The table holds band gaps for 17 crystals of space group Imm2 that contain phosphorus. The values come from PBE calculations run in FLEUR. Before these calculations, each structure was relaxed with PBEsol. The formula alone determines the mean atomic mass given in the table.

```
crystal      band gap (eV)  mean atomic mass (u)
In3Sb2P              0.000                103.16
TaNbAsP              0.000                 94.94
In3As2P              0.000                 87.55
TaNbP2               0.000                 83.95
GaSb2As2P            0.000                 82.34
Ga3Sb2P              0.184                 80.61
In3AsPN              0.000                 77.39
Ga2In3As3P2          0.165                 77.06
GaIn2AsP2            0.418                 72.71
GaIn2P3              0.899                 65.38
Ga3As2P              0.913                 65.00
Ga5As3P2             0.997                 63.53
Nb2P2SeS             0.000                 59.80
Al2InAsP2            1.388                 50.94
AlGaInP3             1.517                 50.74
Al3As2P              1.441                 43.63
Al2GaP3              1.602                 36.10
```

In the series Al3As2P 1.441 eV, Ga3As2P 0.913 eV, In3As2P 0.000 eV, the band gap decreases at every step down the group. The tendency is clear but not strict: a higher mean atomic mass usually means a smaller band gap. An exception: Ga3Sb2P, with mean atomic mass 80.61 u, has a band gap of 0.184 eV, while Nb2P2SeS, with mean atomic mass 59.80 u, has 0.000 eV. So Ga3Sb2P has the higher mean atomic mass, but its band gap is larger. For the 4 crystals that contain aluminium, the mean band gap is 1.487 eV, against 0.275 eV for the others.